### Calculated formation energy, density and minimum optical phonon frequency for crystals that contain oxygen

The table below lists the formation energy, density and minimum optical phonon frequency of 11 crystals that contain oxygen, all calculated with SevenNet-l3i5+D3(BJ) in SevenNet.

| crystal | structure | formation energy (eV/atom) | density (g/cm³) | min. optical phonon at Γ (cm⁻¹) |
|---|---|---|---|---|
| LaYSc2O6 | R32 | -3.57 | 5.314 | -140.6 |
| Lu2YTiO6 | R32 | -3.27 | 7.228 | -222.0 |
| YSc2AlO6 | R32 | -3.26 | 4.197 | -212.8 |
| Sc2TiGeO7 | Cmc2_1 | -2.79 | 4.458 | 39.9 |
| BaTiAl2O6 | R32 | -2.75 | 5.177 | -309.2 |
| NaLaSn2O6 | I-42m | -2.20 | 6.295 | -138.5 |
| BaGe2SnO7 | Imma | -1.84 | 6.491 | -112.7 |
| Na3SbO4 | I-43m | -1.58 | 3.974 | -46.4 |
| SnPbO2 | P4mm | -1.28 | 8.012 | 95.3 |
| GePbO4 | Cmmm | -1.21 | 7.960 | 73.3 |
| GaInCu2O4 | P-6m2 | -1.20 | 6.257 | 27.4 |

No crystal in the table exceeds GaInCu2O4 in formation energy (-1.20 eV/atom), and none falls below LaYSc2O6 (-3.57 eV/atom). In most cases, the crystal with the higher minimum optical phonon frequency also has the higher formation energy. A counterexample is found in LaYSc2O6 and BaTiAl2O6: -140.6 cm⁻¹ against -309.2 cm⁻¹ in minimum optical phonon frequency, so LaYSc2O6 has the higher minimum optical phonon frequency, but -3.57 eV/atom against -2.75 eV/atom in formation energy, so its formation energy is lower. The phonon frequencies listed here include negative numbers. These should be read as imaginary frequencies, which mean that this form of the structure is not stable. These results do not establish that each crystal can be made. Some of the structures here exist only on paper.